Calculations with VASP at the rev-vdW-DF2 level have now been completed for 19 crystals of three elements, and the table gives their formation energy and mean nearest-neighbour distance. As for the mean atomic mass, it is given by the formula rather than computed.

```
crystal,mean atomic mass (u),formation energy (eV/atom),mean nearest-neighbour distance (Å)
Cu2NCl (P-6m2),44.14,0.4197,2.031
Mo2Te3Se (P-6m2),108.95,-0.3418,2.686
InB7N8 (Amm2),18.91,-0.8307,1.482
Hf3WTe8 (Imm2),145.01,-0.4762,2.837
W4Te7S (Pm),138.38,-0.1454,2.656
SnTeSe (P3m1),108.43,-0.1940,2.926
Sc6In2O (Fm-3m),57.26,-1.0087,2.420
PdPtTe4 (P2_1/c),135.32,-0.2794,2.732
SiPbSb2 (R3m),119.70,0.2725,2.700
PtSn4S10 (P-3m1),66.03,-0.5027,2.555
NbMnBr6 (P-31m),78.41,-1.0746,2.586
NbW3S8 (P-6m2),75.08,-1.0190,2.430
ZrWTe4 (P2/m),130.91,-0.3426,2.794
SnPb3O4 (Pmm2),100.54,-1.3064,2.270
ZrCrN2 (P-6),42.81,-1.0330,2.013
Sb4Te5Se (Cm),120.40,-0.1078,2.861
Fe3CoTe4 (P-4m2),92.11,-0.0376,2.528
Sc4Te5Se (Cm),89.68,-1.1616,2.799
MoSn2S6 (R-3),58.41,-0.5400,2.466
```

With some exceptions, the crystals whose mean atomic mass is higher also show a larger mean nearest-neighbour distance. Against this trend, W4Te7S has a higher mean atomic mass than SnTeSe (138.38 u and 108.43 u), but its mean nearest-neighbour distance of 2.656 Å is smaller than the 2.926 Å of SnTeSe.